### Worked example: volumes per atom for crystals that contain sulfur

The volumes per atom of 12 crystals that contain sulfur are given below. These values come from calculations with PBEsol in VASP. One column is not a calculated result. The mean atomic mass follows from the formula of each crystal.

| crystal | mean atomic mass (u) | volume per atom (Å³) |
|---|---|---|
| NaLi3S2 (Pn-3m) | 17.99 | 17.470 |
| NaLi2CuS2 (P-6m2) | 27.42 | 15.145 |
| Sc8Te3SO8 (P4/mmm) | 45.12 | 15.351 |
| MgZn2HgS4 (Pm) | 60.49 | 21.483 |
| VCu3Se3S (R3m) | 63.82 | 20.417 |
| W3MoS12 (P4mm) | 64.51 | 28.886 |
| LiBiS2 (P4/mmm) | 70.01 | 21.082 |
| TaSnS2 (P6_3/mmc) | 90.94 | 20.370 |
| Bi4SeS5 (P2_1/m) | 107.52 | 24.763 |
| Mg2Hg4Te3S3 (P3m1) | 110.83 | 28.921 |
| Pt4Se3S (P-1) | 131.16 | 18.759 |
| Pb4TeSeS2 (P3m1) | 137.44 | 35.664 |

- The largest volume per atom in the table belongs to Pb4TeSeS2, at 35.664 Å³. The smallest belongs to NaLi2CuS2, at 15.145 Å³.
- There is a general trend between the mean atomic mass and the volume per atom. It is not strict, but a higher mean atomic mass mostly means a larger volume per atom.
- Pt4Se3S and W3MoS12 run against this tendency. Although Pt4Se3S has the higher mean atomic mass (131.16 u, compared with 64.51 u for W3MoS12), its volume per atom of 18.759 Å³ is smaller than the 28.886 Å³ of W3MoS12.
- Next, compare TaSnS2 with MgZn2HgS4. This comparison also goes against the tendency. The mean atomic mass is 90.94 u for TaSnS2 and 60.49 u for MgZn2HgS4, so the mean atomic mass of TaSnS2 is higher. The volume per atom is 20.370 Å³ for TaSnS2 and 21.483 Å³ for MgZn2HgS4. Thus the volume per atom of TaSnS2 is smaller than that of MgZn2HgS4.
- Consider only the 3 crystals that contain lithium. Their mean volume per atom comes to 17.899 Å³. The remaining crystals give a mean of 23.846 Å³.